Here we collect the formation energy, density and volume per atom of 11 crystals that contain strontium. The values come from calculations with PBEsol, run in the unnamed code.

```
crystal         structure  formation energy (eV/atom)  density (g/cm³)  volume per atom (Å³)
SrAl2Ga2            P-3m1                      -0.182             3.98                23.475
SrNiSO2              Cmcm                      -1.370             4.80                14.554
SrCa5Nb2O8         I4/mmm                      -2.483             4.89                12.763
Sr2ZrTiO6            I4/m                      -3.305             5.36                12.711
Sr2CuO3              Immm                      -2.165             5.60                14.181
BaSrZrTiO6             Pm                      -3.284             5.70                13.410
Sr5CaNb2O8         I4/mmm                      -2.268             5.73                14.351
Sr2MoO4            I4/mmm                      -2.588             5.78                13.745
SrSnTe3          P6_3/mmc                      -0.543             5.97                32.789
SrCa3Ti2Pb2O12        P-4                      -2.451             6.00                12.600
Sr3Zn4Sb4            Immm                      -0.486             6.00                25.451
```

The volume per atom tends to follow the formation energy. When the formation energy is higher, the volume per atom is mostly larger. SrCa3Ti2Pb2O12 and BaSrZrTiO6 break the pattern. The formation energy is -2.451 eV/atom for SrCa3Ti2Pb2O12 and -3.284 eV/atom for BaSrZrTiO6. The volume per atom is 12.600 Å³ for SrCa3Ti2Pb2O12 and 13.410 Å³ for BaSrZrTiO6, so that of SrCa3Ti2Pb2O12 is smaller.

SrAl2Ga2 and SrSnTe3 are another exception. SrAl2Ga2 has the higher formation energy, with -0.182 eV/atom against -0.543 eV/atom. Yet its volume per atom is smaller than that of SrSnTe3, with 23.475 Å³ against 32.789 Å³. Of all crystals here, SrSnTe3 has the largest volume per atom, with 32.789 Å³. At the other end is SrCa3Ti2Pb2O12, with 12.600 Å³.